This table gives the density and mean nearest-neighbour distance of 8 crystals of space group P4/mmm that contain molybdenum. Every value was computed with r2SCAN using the unnamed plane-wave code.

| crystal | density (g/cm³) | mean nearest-neighbour distance (Å) |
|---|---|---|
| TiMoN2 | 7.3 | 2.14 |
| HfNbMo2N4 | 10.1 | 2.18 |
| HfMoN2 | 11.5 | 2.21 |
| ZrMoN2 | 8.1 | 2.22 |
| PtMo | 16.0 | 2.71 |
| TaMo5 | 11.4 | 2.74 |
| NbPtMo2 | 12.4 | 2.75 |
| TiTa4Mo5 | 12.6 | 2.77 |

PtMo has the highest density in the table, at 16.0 g/cm³, and TiMoN2 the lowest, at 7.3 g/cm³. Across the table, mean nearest-neighbour distance mostly increases along with density, so a higher density tends to mean a larger mean nearest-neighbour distance. Consider PtMo and NbPtMo2. Although the density of PtMo is higher (16.0 g/cm³ against 12.4 g/cm³), its mean nearest-neighbour distance is smaller: 2.71 Å against 2.75 Å. Along the series TiMoN2 7.3 g/cm³, ZrMoN2 8.1 g/cm³, HfMoN2 11.5 g/cm³, only one element changes, moving down its group, and the density rises at each step. For HfMoN2 and TaMo5, the density hardly differs (11.5 g/cm³ against 11.4 g/cm³), while the mean nearest-neighbour distance does (2.21 Å against 2.74 Å).